Table of substitution energy and maximum gap near the Fermi level for selenium-doped crystals

Listed below are 15 selenium-doped crystals with their substitution energy and maximum gap near the Fermi level. All values were computed with PBE using GPAW.

<table>
<tr><th>crystal</th><th>crystal structure</th><th>defect</th><th>substitution energy (eV)</th><th>max. gap near the Fermi level (eV)</th></tr>
<tr><td>Cs2LiCl3</td><td>Cmcm</td><td>Se-doped, cell of 24 atoms</td><td>3.18</td><td>3.35</td></tr>
<tr><td>Cs2HfCl6</td><td>Fm-3m</td><td>Se-doped, cell of 36 atoms</td><td>3.08</td><td>2.78</td></tr>
<tr><td>LiBr</td><td>I4/mmm</td><td>Se-doped, +2% biaxial strain in the (001) plane, cell of 32 atoms</td><td>2.74</td><td>3.76</td></tr>
<tr><td>Mg2ZnCl6</td><td>–</td><td>Se-doped, sheet, cell of 27 atoms</td><td>2.70</td><td>3.35</td></tr>
<tr><td>CsRb3ICl3</td><td>Pm-3m</td><td>Se-doped, cell of 32 atoms</td><td>2.41</td><td>3.62</td></tr>
<tr><td>Zr2Rh2BiSb</td><td>R3m</td><td>Se-doped, cell of 24 atoms</td><td>0.33</td><td>0.88</td></tr>
<tr><td>TaCu3S4</td><td>P-43m</td><td>Se-doped, cell of 32 atoms</td><td>0.21</td><td>1.87</td></tr>
<tr><td>CdS</td><td>P6_3mc</td><td>Se-doped, cell of 48 atoms</td><td>0.10</td><td>0.99</td></tr>
<tr><td>S</td><td>P3_121</td><td>Se-doped, cell of 27 atoms</td><td>0.08</td><td>2.35</td></tr>
<tr><td>Al4P3N</td><td>P-43m</td><td>Se-doped, cell of 32 atoms</td><td>0.05</td><td>0.48</td></tr>
<tr><td>PbS</td><td>rock salt</td><td>Se-doped, cell of 32 atoms</td><td>0.03</td><td>0.43</td></tr>
<tr><td>CdHgS2</td><td>P3m1</td><td>Se-doped, cell of 36 atoms</td><td>-0.01</td><td>0.20</td></tr>
<tr><td>NaMgAs</td><td>P4/nmm</td><td>Se-doped, cell of 24 atoms</td><td>-0.08</td><td>0.79</td></tr>
<tr><td>Bi3SbTe6</td><td>–</td><td>Se-doped, sheet, cell of 20 atoms</td><td>-0.24</td><td>0.77</td></tr>
<tr><td>Na2Te</td><td>Pnma</td><td>Se-doped, cell of 24 atoms</td><td>-0.32</td><td>1.61</td></tr>
</table>

A higher substitution energy mostly goes with a larger maximum gap near the Fermi level in these crystals. The trend does not hold for Se-doped Al4P3N relative to Se-doped Na2Te: substitution energy 0.05 eV against -0.32 eV, maximum gap near the Fermi level 0.48 eV against 1.61 eV. The crystal with the higher substitution energy thus has the smaller maximum gap near the Fermi level. Averaged over the 4 crystals that contain chlorine, the substitution energy is 2.84 eV. The average over the others is 0.26 eV.